# Computed values for point defects in crystals that contain oxygen: maximum shift of a host atom and maximum gap near the Fermi level

Calculations with PBEsol in VASP 6.6.1 give the maximum shift of a host atom and maximum gap near the Fermi level for each of the 7 point defects in crystals that contain oxygen in the table.

| crystal | crystal structure | defect | max. shift of a host atom (Å) | max. gap near the Fermi level (eV) |
|---|---|---|---|---|
| SiGeO4 | P2_1 | Si-on-Ge antisite, cell of 24 atoms | 0.142 | 4.410 |
| AlGaIn2O6 | R3 | Ga-on-In antisite (site 1 of 2), cell of 40 atoms | 0.163 | 2.134 |
| MgZnO2 | P4/mmm | O vacancy (next to 4 Mg and 2 Zn), cell of 31 atoms | 0.216 | 1.490 |
| TiO2 | P6_3/mmc | O vacancy (site 1 of 2), cell of 35 atoms | 0.223 | 2.683 |
| BaSrTi2O6 | I4mm | H interstitial, cell of 31 atoms | 0.275 | 1.976 |
| ZrTiPb2O6 | Pmm2 | Ti interstitial, cell of 31 atoms | 0.915 | 1.587 |
| ScInO3 | P6_3/mmc | Sc interstitial, cell of 31 atoms | 0.987 | 1.150 |

On the whole, the maximum shift of a host atom and the maximum gap near the Fermi level move in opposite directions: where the maximum shift of a host atom is larger, the maximum gap near the Fermi level is mostly smaller. Compare the H interstitial in BaSrTi2O6 with the O vacancy in MgZnO2: the maximum shift of a host atom is larger for the H interstitial in BaSrTi2O6 (0.275 Å) than for the O vacancy in MgZnO2 (0.216 Å), while the maximum gap near the Fermi level of the H interstitial in BaSrTi2O6 (1.976 eV) is larger than that of the O vacancy in MgZnO2 (1.490 eV). This is an exception to the tendency. No crystal in the table has a maximum gap near the Fermi level above that of the Si-on-Ge antisite in SiGeO4, which is 4.410 eV, and none has one below that of the Sc interstitial in ScInO3, which is 1.150 eV.